Calculated maximum atomic spin moments of crystals that contain cobalt

The table lists the maximum atomic spin moments of 9 crystals that contain cobalt, calculated with LDA in PySCF 2.15.1. Prior to these calculations, the crystal structures were relaxed with PBE. Unlike the other columns, the mean atomic mass was derived from the formula.

```
crystal      structure  max. spin moment of an atom (μB)  mean atomic mass (u)
Cr3Co3Bi2        P-6m2                              1.03                  93.8
CoAg              Cmmm                              1.81                  83.4
CoAg         CsCl type                              1.78                  83.4
CoRu         CsCl type                              1.41                  80.0
GdCo5           P6/mmm                              6.80                  75.3
LaCo5           P6/mmm                              1.51                  72.3
Mn2CoCuGeSn      P-6m2                              3.46                  70.6
Mn2CoCuGe2       P-6m2                              3.17                  62.9
VFeCoGe          F-43m                              1.03                  59.6
```

Sorting the crystals by mean atomic mass does not produce any clear ordering in maximum atomic spin moment.